**Interlayer binding energy and density of states near the Fermi level computed for sheets that contain selenium**

Table 1 gives calculated values of interlayer binding energy and density of states near the Fermi level for 6 sheets that contain selenium. The calculations used rev-vdW-DF2 and were run in VASP 6.6.1.

| crystal | form | binding energy of the two layers (J/m²) | DOS within 0.2 eV of the Fermi level (states/eV per atom) |
|---|---|---|---|
| GeBiSbSe4 | parallel, Se over a deeper Se | 0.337 | 0.1 |
| HgGeSe2 | turned 180°, Se over Hg | 0.301 | 0.2 |
| GeSb2Se4 | parallel, Se over a deeper Se | 0.349 | 0.1 |
| HfTeSe | turned 180°, Se over Te | 0.212 | 0.2 |
| NbTeSe | turned 180°, Se over Nb | 0.401 | 1.0 |
| TiSe2 | parallel, Se over Ti | 0.329 | 0.3 |

Across the table, the interlayer binding energy is highest for NbTeSe and lowest for HfTeSe. The two values are 0.401 J/m² and 0.212 J/m². The density of states near the Fermi level varies without a clear dependence on the interlayer binding energy.